Listed here are 7 crystals of space group P4/m that contain oxygen with their density, electronic permittivity and lattice parameter a. The values were calculated with PBEsol, using VASP.

```
crystal        density (g/cm³)  electronic relative permittivity   a (Å)
Sr2ZrHfO6                6.588                              4.56  5.7312
Sr2HfSnO6                7.052                              4.30  5.6917
Sr4Zr2HfTiO12            5.992                              4.96  5.6698
Sr4ZrHf2TiO12            6.579                              4.90  5.6614
Sr2ZrTiO6                5.309                              5.42  5.6128
Na2TaNbO6                5.804                              5.79  5.4840
Li2ZrWO6                 5.503                              5.67  5.4232
```

No crystal in the table exceeds the density of Sr2HfSnO6, which is 7.052 g/cm³, and none falls below that of Sr2ZrTiO6, which is 5.309 g/cm³. There is a general tendency for the electronic permittivity to be lower in crystals with a higher density. The tendency does not hold for Na2TaNbO6 and Sr2ZrTiO6. With a density of 5.804 g/cm³, Na2TaNbO6 exceeds Sr2ZrTiO6 (5.309 g/cm³), while its electronic permittivity of 5.79 is higher than the 5.42 of Sr2ZrTiO6. Averaged over the 4 crystals that contain hafnium, the density is 6.553 g/cm³. The remaining crystals average 5.539 g/cm³.